**Log entry, crystals of three elements: volume per atom and density**

We ran BLYP calculations in Quantum ESPRESSO on 15 crystals of three elements and collected their volume per atom and density in the table below. Keep in mind that the mean atomic mass is fixed by the formula and is not an output of the calculations.

| crystal | structure | volume per atom (Å³) | mean atomic mass (u) | density (g/cm³) |
|---|---|---|---|---|
| Li2TiAl | Heusler | 15.4 | 22.18 | 2.397 |
| Mg3PbF8 | Pm-3m | 12.6 | 36.01 | 4.731 |
| Al2AsP | R3m | 23.0 | 39.96 | 2.890 |
| InAlN2 | R3m | 13.6 | 42.45 | 5.169 |
| V2GeC | P6_3/mmc | 12.5 | 46.63 | 6.206 |
| HfTiO4 | P-4m2 | 11.2 | 48.39 | 7.196 |
| Sr3PbF8 | Pm-3m | 17.5 | 51.84 | 4.912 |
| HfNbO4 | P-4m2 | 11.5 | 55.90 | 8.073 |
| NbFeP | half-Heusler | 15.0 | 59.91 | 6.648 |
| Ti2IrSi2 | P4/mbm | 15.4 | 68.82 | 7.423 |
| NbAlRu2 | Heusler | 15.3 | 80.51 | 8.715 |
| FeRu2Sn | Heusler | 15.9 | 94.17 | 9.835 |
| Ta2CN | P-6m2 | 11.6 | 96.98 | 13.843 |
| AlRu2W | Heusler | 14.9 | 103.24 | 11.477 |
| YPdBi | half-Heusler | 26.7 | 134.77 | 8.375 |

In this table, the volume per atom and the density show no clear relation to each other. Keep in mind that density equals mean atomic mass over volume per atom. In u and Å³ this needs a factor of 1.6605 to come out in g/cm³. The volume per atom ranges from 11.2 Å³ for HfTiO4 up to 26.7 Å³ for YPdBi. BLYP usually gives volumes slightly larger than measured, and so densities slightly too low.